Please find below the substitution energy, maximum atomic spin moment and maximum gap near the Fermi level of 17 nitrogen-doped crystals that contain oxygen, which I calculated with PBE in VASP.

```
crystal      crystal structure                                                             defect  substitution energy (eV)  max. spin moment of an atom (μB)  max. gap near the Fermi level (eV)
SiSn3O8                   Cmmm                                          N-doped, cell of 24 atoms                      4.26                              0.57                                1.05
GeSn3O8                   Immm                                          N-doped, cell of 24 atoms                      4.34                              0.57                                0.72
SiGe3O8                   Cmmm                                          N-doped, cell of 24 atoms                      4.20                              0.56                                0.82
SiO2                    P3_221                                          N-doped, cell of 27 atoms                      5.20                              0.54                                3.95
MgGe2O5                     Pc                                          N-doped, cell of 32 atoms                      4.51                              0.54                                0.85
TiO2                    P3_121                                          N-doped, cell of 27 atoms                      5.37                              0.53                                1.92
ZrHf2TiO8                 Pmm2                                          N-doped, cell of 24 atoms                      5.29                              0.52                                1.90
La2O3                   P6/mmm                                          N-doped, cell of 30 atoms                      5.37                              0.51                                0.73
Y2O3                     P-3m1  N-doped, +1% biaxial strain in the (0001) plane, cell of 30 atoms                      5.21                              0.51                                2.87
ZrHfTi2O8                 Pmm2                                          N-doped, cell of 24 atoms                      5.64                              0.50                                0.66
Cd2As2O7                  C2/m                                          N-doped, cell of 33 atoms                      4.38                              0.49                                0.86
MgZn2O3                   Pmm2                                          N-doped, cell of 48 atoms                      5.23                              0.46                                0.83
ZrHf3O8                   Pmm2                                          N-doped, cell of 24 atoms                      5.56                              0.43                                2.94
MgZnCd2S2O2               Amm2                                          N-doped, cell of 32 atoms                      3.97                              0.28                                0.88
Mg4Zn3O7                  C2/m                                          N-doped, cell of 42 atoms                      5.08                              0.27                                1.84
NaTi2BiO6                 C2/m                                          N-doped, cell of 30 atoms                      5.03                              0.25                                2.08
Al2CuAgO4                P-6m2                                          N-doped, cell of 32 atoms                      4.61                              0.23                                1.19
```

At 3.95 eV, the maximum gap near the Fermi level of N-doped SiO2 is the largest in the table. That of N-doped ZrHfTi2O8, at 0.66 eV, is the smallest. The maximum gap near the Fermi level does not follow the maximum atomic spin moment in any clear way here. Taking separately the 3 crystals that contain germanium, I find a mean maximum gap near the Fermi level of 0.80 eV, compared with 1.69 eV for the other crystals.

The defects are neutral, and their energies refer to atoms exchanged with the pure elements.